Bulk modulus, longitudinal speed of sound, Debye temperature and Poisson's ratio of crystals that contain zirconium

For 9 crystals that contain zirconium, bulk modulus, longitudinal speed of sound, Debye temperature and Poisson's ratio were calculated with MACE-MPA-0+D3(BJ), using MACE. The table gives the results.

```
crystal,structure,bulk modulus (GPa),longitudinal speed of sound (km/s),elastic Debye temperature (K),Poisson's ratio
Zr3Si3N8,Pm,126.6,6.1,308,0.4270
Zr5HfSi2O16,I-4m2,242.3,7.7,567,0.3426
ZrPdSn,half-Heusler,129.0,4.8,290,0.3354
KScZr2O6,Amm2,129.3,6.8,470,0.3319
Mg2ZrHfTi2O10,Cm,146.2,7.0,524,0.3104
BaZr2PbO6,Pmm2,146.5,5.9,429,0.2944
BaSrZrPdO6,F-43m,143.7,6.2,469,0.2854
SrZrO3,P4/mbm,149.8,7.1,561,0.2502
ZrSiTe,P4/nmm,106.5,5.6,406,0.2111
```

Zr3Si3N8 has the highest Poisson's ratio in the table, 0.4270. ZrSiTe has the lowest, 0.2111. In this table, Debye temperature and Poisson's ratio show no clear relation. The Debye temperature of Zr5HfSi2O16 (567 K) hardly differs from that of SrZrO3 (561 K). Their Poisson's ratio, at 0.3426 and 0.2502, differs a good deal.